For this exercise I calculated the band gap, volume per atom, formation energy and effective electron mass of 13 crystals that contain phosphorus with LAK, running VASP 6.6.1, and collected the results in the table below.

| crystal | structure | band gap (eV) | volume per atom (Å³) | formation energy (eV/atom) | electron mass (mₑ) |
|---|---|---|---|---|---|
| In3As2P | I-4m2 | 0.574 | 28.85 | −0.455 | 0.041 |
| In5AsP4 | I-4m2 | 1.072 | 27.31 | −0.464 | 0.078 |
| CsSnP | P6_3mc | 0.869 | 35.46 | −0.398 | 0.179 |
| BaZnPF | P4/nmm | 1.079 | 20.95 | −2.150 | 0.267 |
| TaRuP | half-Heusler | 1.002 | 16.89 | −0.594 | 0.314 |
| B2PN | P-4m2 | 1.131 | 8.85 | −0.312 | 0.345 |
| Mg2P2O7 | C2/m | 6.362 | 10.64 | −2.850 | 0.464 |
| BiPS4 | Cmcm | 1.699 | 27.28 | −0.346 | 0.694 |
| RbSn4P3O12 | F-43c | 4.031 | 18.19 | −2.191 | 1.127 |
| Li5PS4Cl2 | Amm2 | 3.446 | 18.59 | −1.473 | 1.162 |
| NaPCO | R3m | 2.785 | 19.63 | −0.630 | 1.386 |
| TaNbP2O10 | P4mm | 3.720 | 12.12 | −2.865 | 1.708 |
| NbPO5 | P4/nmm | 3.739 | 12.27 | −2.821 | 1.785 |

Crystals with a larger band gap mostly have a lower formation energy. Not every pair fits. The formation energy of BiPS4 is higher than that of TaRuP (−0.346 eV/atom against −0.594 eV/atom), although the band gap of BiPS4 is larger (1.699 eV against 1.002 eV). The 5 crystals that contain oxygen have a mean formation energy of −2.271 eV/atom. For the others the mean is −0.774 eV/atom. The highest formation energy in the table belongs to B2PN (−0.312 eV/atom), the lowest to TaNbP2O10 (−2.865 eV/atom).